In what follows, 8 films with (110) faces are compared by their electron affinity, band gap and ionisation energy, all calculated with PBEsol+D3(BJ) in GPAW 26.7.0. The structures used here had been relaxed beforehand with PBE.

| crystal | crystal structure | film | electron affinity (eV) | band gap (eV) | ionisation energy (eV) |
|---|---|---|---|---|---|
| MgO(110) | rock salt | 9.0 Å | 2.681 | 2.1 | 4.73 |
| LiCdAs(110) | half-Heusler | 4.5 Å | 3.371 | 1.0 | 4.35 |
| ZnBeSe2(110) | I-42d | 5.8 Å | 3.715 | 2.3 | 5.99 |
| GaP(110) | zinc blende | 7.8 Å | 4.098 | 1.3 | 5.38 |
| InCuSe2(110) | I-42d | 4.2 Å | 4.164 | 1.2 | 5.33 |
| ZnSe(110) | zinc blende | 14.2 Å | 4.181 | 1.5 | 5.71 |
| SiS2(110) | I-42d | 12.0 Å | 4.336 | 2.4 | 6.77 |
| GaN(110) | zinc blende | 8.0 Å | 4.399 | 1.4 | 5.83 |

Where the band gap is larger, the ionisation energy is usually higher too. One exception is MgO(110): its band gap is larger than that of GaP(110) (2.1 eV against 1.3 eV), yet its ionisation energy, 4.73 eV, is lower than that of GaP(110), 5.38 eV. The band gap ranges from 1.0 eV for LiCdAs(110) to 2.4 eV for SiS2(110).